# Calculated volume per atom, shear modulus and bulk modulus of crystals that contain zirconium

For 9 crystals that contain zirconium we calculated the volume per atom, shear modulus and bulk modulus with PBE+D3(BJ) in the unnamed plane-wave code, and the results are in the table below.

```
crystal            volume per atom (Å³)  shear modulus (GPa)  bulk modulus (GPa)
ZrHfI8 (P2)                        39.8                 7.11               11.39
ZrTe5 (Cmcm)                       32.2                11.83               26.72
ZrTi2SnTe8 (P2/m)                  28.1                18.91               35.76
ZrWS4 (P-3m1)                      19.4                24.83               52.60
ZrSnS4 (P-3m1)                     22.2                25.04               37.48
Zr2Se3S (Cm)                       23.8                26.63               36.80
Zr2SeS3 (Cm)                       22.5                26.92               38.01
ZrHf2Se2S4 (Cm)                    22.6                27.14               37.63
ZrHf2S6 (C2/m)                     21.7                28.10               39.22
```

- The largest volume per atom in the table belongs to ZrHfI8 (39.8 Å³), the smallest volume per atom to ZrWS4 (19.4 Å³).
- On the whole, the volume per atom and the bulk modulus move in opposite directions: a larger volume per atom tends to come with a lower bulk modulus.
- The trend breaks for Zr2SeS3 and ZrSnS4. Zr2SeS3 has a volume per atom of 22.5 Å³ and ZrSnS4 one of 22.2 Å³, yet the bulk modulus is 38.01 GPa for Zr2SeS3 and 37.48 GPa for ZrSnS4, so higher for Zr2SeS3.